**Maximum atomic spin moment and density of states near the Fermi level for point defects in crystals that contain molybdenum**

For 6 point defects in crystals that contain molybdenum, the maximum atomic spin moment and density of states near the Fermi level were calculated in the unnamed code at the r2SCAN level and are listed in the table. The geometries used here were relaxed with rVV10 in a separate step.

```
crystal   crystal structure                               defect  max. spin moment of an atom (μB)  DOS within 0.4 eV of the Fermi level (states/eV per atom)
VMoTe3S                P3m1           As-doped, cell of 24 atoms                               1.2                                                       0.26
TiMoTe4               P-6m2                                25% V                               1.6                                                       0.31
NbVMo2S8              P-6m2  Nb-on-Mo antisite, cell of 36 atoms                               1.0                                                       0.35
NbMoSe4                Pmma                               25% Fe                               2.6                                                       0.39
NbMoTe4               P-6m2           Fe-doped, cell of 24 atoms                               2.8                                                       0.52
ZrMo3Te8                 Pm           Fe-doped, cell of 24 atoms                               2.7                                                       0.57
```

The density of states near the Fermi level is highest for Fe-doped ZrMo3Te8 and lowest for As-doped VMoTe3S, with values of 0.57 states/eV per atom and 0.26 states/eV per atom. Sorting by maximum atomic spin moment roughly sorts by density of states near the Fermi level too: a larger maximum atomic spin moment mostly goes with a higher density of states near the Fermi level. An exception appears with As-doped VMoTe3S, whose maximum atomic spin moment of 1.2 μB exceeds that of the Nb-on-Mo antisite in NbVMo2S8 (1.0 μB). Its density of states near the Fermi level, 0.26 states/eV per atom, is nevertheless lower than that of the Nb-on-Mo antisite in NbVMo2S8, 0.35 states/eV per atom.